The table lists Young's modulus, Debye temperature, bulk modulus and volume per atom for 14 crystals of four elements. We compute every value with MACE-MPA-0, running MACE.

```
crystal             Young's modulus (GPa)  elastic Debye temperature (K)  bulk modulus (GPa)  volume per atom (Å³)
Zn2Cd2HgTe5 (Cm)                       40                         165.66                  38                33.865
LiCrAsCl (P3m1)                        48                         276.74                  41                18.273
Cd4TeSeS2 (C2/m)                       59                         219.13                  53                23.531
Mn3CuAu2Sn2 (Amm2)                     68                         201.48                  81                16.896
PdPtBiSb (P3m1)                        73                         179.42                 102                22.391
NiIrSiGe (Pmm2)                       104                         263.81                 147                13.525
NiPd3Pt2Ge3 (Pm)                      106                         241.49                 163                15.024
Re3MoSb2S4 (Pm)                       110                         273.64                  73                18.766
In2SiGeO7 (Cm)                        137                         450.42                 129                12.950
LaTiSO2 (P4/mmm)                      142                         419.85                 150                15.143
TiNi4PbO8 (F-43m)                     147                         435.65                 135                11.335
Mg2ZnCdO4 (P4/mmm)                    178                         529.35                 146                11.032
TiTaNb2O8 (Pmmm)                      197                         499.59                 210                11.897
SiGeSn2O8 (Imm2)                      242                         595.38                 191                10.730
```

The table shows a clear tendency. Crystals whose Young's modulus is higher mostly have a volume per atom that is smaller. Take PdPtBiSb and LiCrAsCl. The Young's modulus of PdPtBiSb is higher, 73 GPa against 48 GPa, but its volume per atom, 22.391 Å³, is larger than that of LiCrAsCl, 18.273 Å³. The 6 crystals that contain oxygen have a mean volume per atom of 12.181 Å³, and the others have one of 20.284 Å³. The volume per atom runs from 10.730 Å³ for SiGeSn2O8 up to 33.865 Å³ for Zn2Cd2HgTe5.